### Substitution energy, change in volume per atom and distance to the site's neighbours of point defects in crystals that contain yttrium

Each row is one of 7 point defects in crystals that contain yttrium. The columns give substitution energy, change in volume per atom and distance to the site's neighbours. Every value was calculated with r2SCAN, using VASP.

| crystal | crystal structure | defect | substitution energy (eV) | change in volume (%) | mean distance to neighbours (Å) |
|---|---|---|---|---|---|
| YZn | CsCl type | Al-doped, cell of 32 atoms | -0.2 | 0.215 | 3.12 |
| YPtBi | half-Heusler | Si-doped, cell of 24 atoms | 0.5 | -1.711 | 2.70 |
| YRu2Si2 | I4/mmm | Sb-doped, cell of 25 atoms | 1.2 | 2.530 | 2.56 |
| Y2H2C | P-3m1 | B-doped, cell of 30 atoms | 1.9 | 1.425 | 2.60 |
| YIn3N4 | Pm-3m | C-doped, cell of 32 atoms | 3.5 | 0.621 | 2.38 |
| Y3Sc4N7 | R3m | Sr-doped, cell of 42 atoms | 4.0 | 1.044 | 2.53 |
| YN | rock salt | C-doped, cell of 32 atoms | 4.2 | 0.742 | 2.48 |

The substitution energy spans from -0.2 eV for Al-doped YZn to 4.2 eV for C-doped YN. The trend is negative. A higher substitution energy usually comes with a smaller distance to the site's neighbours. Compare B-doped Y2H2C with Sb-doped YRu2Si2. The substitution energy of B-doped Y2H2C is higher, at 1.9 eV against 1.2 eV. The distance to the site's neighbours of B-doped Y2H2C is larger, at 2.60 Å against 2.56 Å. This breaks the trend. Mean substitution energy: 3.9 eV for the 3 crystals that contain nitrogen, 0.8 eV for all others.

The defects carry no charge. The energies assume atoms are exchanged with the pure elements.